## Density, band gap and lattice parameter c of crystals of space group P-6m2 that contain oxygen

The table below lists the density, band gap and lattice parameter c of 8 crystals of space group P-6m2 that contain oxygen. All values were calculated with LDA in the unnamed plane-wave code.

| crystal | density (g/cm³) | band gap (eV) | c (Å) |
|---|---|---|---|
| HfIn2CdO6 | 7.72 | 0.0 | 12.56 |
| In2CdSnO6 | 6.97 | 0.0 | 12.34 |
| In2CdGeO6 | 6.74 | 0.0 | 12.23 |
| AlGaIn2O6 | 6.43 | 2.0 | 11.86 |
| In2CdSiO6 | 6.33 | 0.0 | 12.07 |
| SnSiO4 | 2.66 | 2.9 | 9.32 |
| SiGeO4 | 2.47 | 4.3 | 8.80 |
| SiCO4 | 2.20 | 5.4 | 7.85 |

- HfIn2CdO6 came out with the largest lattice parameter c, 12.56 Å, and SiCO4 with the smallest lattice parameter c, 7.85 Å.
- I found that a higher density usually went together with a larger lattice parameter c.
- An exception to this was AlGaIn2O6: its density (6.43 g/cm³) was higher than that of In2CdSiO6 (6.33 g/cm³), but its lattice parameter c (11.86 Å) was smaller than that of In2CdSiO6 (12.07 Å).
- In the series In2CdSiO6 12.07 Å, In2CdGeO6 12.23 Å, In2CdSnO6 12.34 Å, only one element changed, moving down a group of the periodic table, and the lattice parameter c increased at every step.